We have now completed PBEsol calculations in GPAW for 10 antimony-doped crystals, and the table below gives the resulting maximum gap near the Fermi level and substitution energy for each of them.

| crystal | crystal structure | defect | max. gap near the Fermi level (eV) | substitution energy (eV) |
|---|---|---|---|---|
| Mg5ZnO6 | Cmmm | Sb-doped, cell of 24 atoms | 1.50 | 7.57 |
| Mg2MnSe3 | Immm | Sb-doped, cell of 36 atoms | 0.65 | 2.64 |
| Cd5HgS6 | P3m1 | Sb-doped, cell of 36 atoms | 0.27 | 2.62 |
| TiSeS | – | Sb-doped, sheet, cell of 36 atoms | 0.30 | 2.52 |
| Ga2S3 | P6_1 | Sb-doped, cell of 30 atoms | 0.75 | 1.98 |
| Al5In3P8 | Cm | Sb-doped, cell of 32 atoms | 1.16 | 1.08 |
| Sn3Te2Se | P-3m1 | Sb-doped, −0.75% biaxial strain in the (0001) plane, cell of 24 atoms | 0.21 | 0.98 |
| Si5Ge9 | R3m | Sb-doped, cell of 42 atoms | 0.35 | 0.97 |
| Al4As3P | Amm2 | Sb-doped, cell of 32 atoms | 1.11 | 0.90 |
| GaCuTe2 | I-42d | Sb-doped, cell of 32 atoms | 0.30 | 0.75 |

We see no clear relation between the maximum gap near the Fermi level and the substitution energy in this table. Among these crystals, Sb-doped Mg5ZnO6 has the largest maximum gap near the Fermi level, at 1.50 eV, while Sb-doped Sn3Te2Se has the smallest, at 0.21 eV. All defects considered here are neutral, with energies given for atoms exchanged with the pure elements.